For this part of the report, 10 films that contain sulfur were calculated with r2SCAN in VASP, and their band gap and mean nearest-neighbour distance are given in the table.

```
crystal        crystal structure    film  band gap (eV)  mean nearest-neighbour distance (Å)
FeS2(100)                   Pnnm   8.8 Å          0.000                                 2.14
Nb2CS(11-20)            P6_3/mmc   6.5 Å          0.000                                 2.23
NiS(11-20)             NiAs type   8.5 Å          0.000                                 2.24
CuAgS(010)                  Cmcm  10.1 Å          0.591                                 2.27
Zr2CS(11-20)            P6_3/mmc   5.1 Å          0.000                                 2.33
ScS(110)               rock salt   3.6 Å          0.000                                 2.45
CdHgS2(100)               Pmn2_1   6.3 Å          1.991                                 2.48
Cd3SeS2(110)              Cmc2_1   6.3 Å          2.349                                 2.51
Cd5Se2S3(010)                 Cm   8.4 Å          1.952                                 2.52
SnS2(001)                  Fd-3m  10.5 Å          1.228                                 2.53
```

Averaged over the 3 crystals that contain cadmium, the band gap was 2.097 eV. For the other crystals it was 0.260 eV. I found that a larger mean nearest-neighbour distance usually went together with a larger band gap. An exception to this was ScS(110): its mean nearest-neighbour distance (2.45 Å) was larger than that of CuAgS(010) (2.27 Å), but its band gap (0.000 eV) was smaller than that of CuAgS(010) (0.591 eV). Another exception was SnS2(001) compared with CdHgS2(100). With 2.53 Å, SnS2(001) had the larger mean nearest-neighbour distance (against 2.48 Å for CdHgS2(100)), yet we obtained a smaller band gap for SnS2(001), 1.228 eV against 1.991 eV.